Below are 18 crystals of space group Fmm2 with their Young's modulus, density, transverse speed of sound and bulk modulus. All values were calculated with MACE-MPA-0 using MACE 0.3.16.

| crystal | Young's modulus (GPa) | density (g/cm³) | transverse speed of sound (km/s) | bulk modulus (GPa) |
|---|---|---|---|---|
| Hf3Nb5N8 | 429.79 | 10.436 | 4.010 | 326 |
| Ta5V3N8 | 346.22 | 11.914 | 3.320 | 318 |
| Nb4C3N | 233.26 | 7.566 | 3.346 | 316 |
| Ta2V2C3N | 280.02 | 10.299 | 3.185 | 291 |
| Hf4TaNb2VN8 | 383.63 | 11.709 | 3.589 | 281 |
| CoNi2PtB2 | 175.83 | 11.180 | 2.381 | 259 |
| Ta10Si3Ge3 | 328.32 | 13.560 | 3.073 | 251 |
| Mo10Si3Ge3 | 255.35 | 8.976 | 3.279 | 240 |
| WSiGe | 383.66 | 10.963 | 3.789 | 227 |
| Fe3NiB2 | 322.51 | 7.650 | 4.090 | 224 |
| TaNbV2Ni12 | 224.99 | 9.443 | 3.004 | 208 |
| MnCoNi2B2 | 270.58 | 7.925 | 3.666 | 196 |
| Ta3Si4Ge2 | 264.37 | 9.736 | 3.320 | 164 |
| MnFeCo | 162.53 | 8.397 | 2.824 | 95 |
| Ca2Ti2SO5 | 117.97 | 3.316 | 3.722 | 91 |
| LuVIn | 70.93 | 8.758 | 1.762 | 60 |
| BaCuGe3 | 62.08 | 6.309 | 1.935 | 56 |
| CdCu2SnSe2S2 | 50.86 | 5.133 | 1.919 | 55 |

The highest bulk modulus in the table belongs to Hf3Nb5N8 (326 GPa), the lowest to CdCu2SnSe2S2 (55 GPa). The tendency is clear but not strict: a higher Young's modulus usually means a higher bulk modulus. An exception: WSiGe, with Young's modulus 383.66 GPa, has a bulk modulus of 227 GPa, while Nb4C3N, with Young's modulus 233.26 GPa, has 316 GPa. So WSiGe has the higher Young's modulus, but its bulk modulus is lower. The trend fails for MnCoNi2B2 and CoNi2PtB2 as well: although MnCoNi2B2 has the higher Young's modulus of the two (270.58 GPa, compared with 175.83 GPa for CoNi2PtB2), its bulk modulus of 196 GPa is lower than the 259 GPa of CoNi2PtB2. The mean bulk modulus is 306 GPa among the 5 crystals that contain nitrogen and 164 GPa among the rest.